**Calculated distance to the site's neighbours, substitution energy and change in volume per atom for aluminium-doped crystals that contain phosphorus**

I ran PET-MAD-S 1.6 calculations in UPET 0.3.1 for 9 aluminium-doped crystals that contain phosphorus and collected their distance to the site's neighbours, substitution energy and change in volume per atom in the table below.

| crystal | crystal structure | defect | mean distance to neighbours (Å) | substitution energy (eV) | change in volume (%) |
|---|---|---|---|---|---|
| Mg2SnPCl3 | P4/mmm | Al-doped, cell of 28 atoms | 2.498 | −1.225 | −3.3 |
| Nb2Cd3P4 | P-43m | Al-doped, cell of 36 atoms | 2.397 | −0.799 | −1.0 |
| Mg2CdAsP | P3m1 | Al-doped, cell of 30 atoms | 2.466 | −0.582 | −0.8 |
| Mg3AsP | Pmm2 | Al-doped, cell of 30 atoms | 2.499 | 0.127 | −0.7 |
| Ga2AsP | Cm | Al-doped, +2% biaxial strain in the (010) plane, cell of 32 atoms | 2.431 | −0.390 | 0.0 |
| LiNi2P2 | I4/mmm | Al-doped, cell of 25 atoms | 2.892 | 1.837 | 0.4 |
| Li4Zn4AsP3 | P-43m | Al-doped, cell of 24 atoms | 2.759 | 0.230 | 0.4 |
| Li4Zn4As3P | P-43m | Al-doped, cell of 24 atoms | 2.510 | 0.238 | 0.7 |
| ZnGeAsP | R3m | Al-doped, cell of 28 atoms | 2.403 | −0.588 | 0.7 |

The data show a positive link between substitution energy and distance to the site's neighbours, although some crystals may not follow it. An example against the trend: Al-doped Ga2AsP has a higher substitution energy than Al-doped Mg2SnPCl3, −0.390 eV compared with −1.225 eV, and still a smaller distance to the site's neighbours, 2.431 Å compared with 2.498 Å. Taking only the 3 crystals that contain lithium, I get a mean substitution energy of 0.768 eV, compared with −0.576 eV for all other entries. All defects here are neutral. Their energies refer to atoms exchanged with the pure elements.